**Table of shear modulus and elastic constant C44 for crystals that contain arsenic**

The shear modulus and elastic constant C44 of 14 crystals that contain arsenic were calculated with MACE-MPA-0, using MACE, and are given in the table.

\begin{tabular}{lrrr}
\hline
crystal & structure & shear modulus (GPa) & C44 (GPa) \\
\hline
ZrCoAs & half-Heusler & 86.4 & 86.19 \\
PbAs2O6 & P-31m & 52.5 & 39.18 \\
Al2AsP & F-43m & 38.5 & 53.80 \\
Al3As2P & I-4m2 & 37.8 & 51.93 \\
GaAs & rock salt & 35.4 & 24.14 \\
WAs2 & P6\_3/mmc & 34.0 & 12.42 \\
Hf3As2S3 & P-62m & 32.8 & 14.91 \\
Li4Fe4BiAs3 & P4mm & 25.4 & 22.99 \\
Ga2InSbAs2 & I-4m2 & 24.9 & 35.47 \\
LiGa3As2Se2 & P-4m2 & 23.1 & 27.79 \\
AlTlAsP & P3m1 & 23.0 & 18.62 \\
HgSiAsN & P3m1 & 17.3 & 4.75 \\
K2Ca2SbAs & P4mm & 12.4 & 8.93 \\
Li4GaIn2As & R-3m & 11.7 & 9.37 \\
\hline
\end{tabular}

On the whole, shear modulus follows elastic constant C44: the higher the elastic constant C44, the higher the shear modulus, with exceptions. LiGa3As2Se2 and WAs2 go against this: LiGa3As2Se2 has the higher elastic constant C44 (27.79 GPa against 12.42 GPa) but the lower shear modulus (23.1 GPa against 34.0 GPa).